## Table of electron affinity, ionisation energy and minimum direct gap: films with (100) faces

The electron affinity, ionisation energy and minimum direct gap of 14 films with (100) faces were computed with SIESTA, using PBE+D3(BJ), and are shown in the following table. We took the crystal structures from an earlier relaxation with PBE.

| crystal | crystal structure | film | electron affinity (eV) | ionisation energy (eV) | minimum direct gap (eV) |
|---|---|---|---|---|---|
| K4I2O(100) | I4/mmm | 13.4 Å | 1.30 | 2.527 | 1.224 |
| Rb2S3(100) | Cmc2_1 | 3.8 Å | 2.39 | 4.022 | 1.714 |
| ZnSiN2(100) | Pna2_1 | 13.2 Å | 3.22 | 5.316 | 2.110 |
| MgZnO2(100) | Pmn2_1 | 6.6 Å | 3.34 | 5.661 | 2.353 |
| Ga2TeS2(100) | I4_1md | 14.5 Å | 3.42 | 5.210 | 1.815 |
| ZnCd2Se3(100) | I-4m2 | 4.3 Å | 3.56 | 5.771 | 2.209 |
| ZnCd2Te3(100) | I-4m2 | 9.1 Å | 3.63 | 5.252 | 1.623 |
| Al2Ga3Sb5(100) | I-4m2 | 8.8 Å | 3.85 | 4.543 | 0.693 |
| InAlN2(100) | Pna2_1 | 5.8 Å | 3.95 | 5.258 | 1.521 |
| B2Te5(100) | I4/m | 8.0 Å | 3.99 | 4.847 | 0.884 |
| SiGeO4(100) | P2_1 | 4.4 Å | 4.02 | 8.220 | 4.278 |
| CdSO4(100) | Pmn2_1 | 9.9 Å | 4.64 | 7.327 | 3.002 |
| Al3Ga2As5(100) | I-4m2 | 6.1 Å | 4.80 | 5.156 | 0.662 |
| GeO2(100) | rutile | 6.7 Å | 6.17 | 8.214 | 2.041 |

No crystal in the table exceeds the minimum direct gap of SiGeO4(100), which is 4.278 eV, and none falls below that of Al3Ga2As5(100), which is 0.662 eV. If one sorts the crystals by ionisation energy, the minimum direct gap mostly increases along with it: a higher ionisation energy tends to come with a larger minimum direct gap. The tendency does not hold for Al3Ga2As5(100) and K4I2O(100). With 5.156 eV against 2.527 eV, Al3Ga2As5(100) has the higher ionisation energy, but with 0.662 eV against 1.224 eV, its minimum direct gap is smaller. Likewise, GeO2(100) does not follow the tendency when set beside MgZnO2(100). Although GeO2(100) has a higher ionisation energy than MgZnO2(100) (8.214 eV and 5.661 eV), its minimum direct gap is smaller, at 2.041 eV against 2.353 eV for MgZnO2(100). SiGeO4(100) and GeO2(100) have nearly the same ionisation energy (8.220 eV and 8.214 eV) but clearly different minimum direct gap (4.278 eV and 2.041 eV). Averaged over the 3 crystals that contain aluminium, the minimum direct gap is 0.959 eV. The remaining crystals give a mean of 2.114 eV.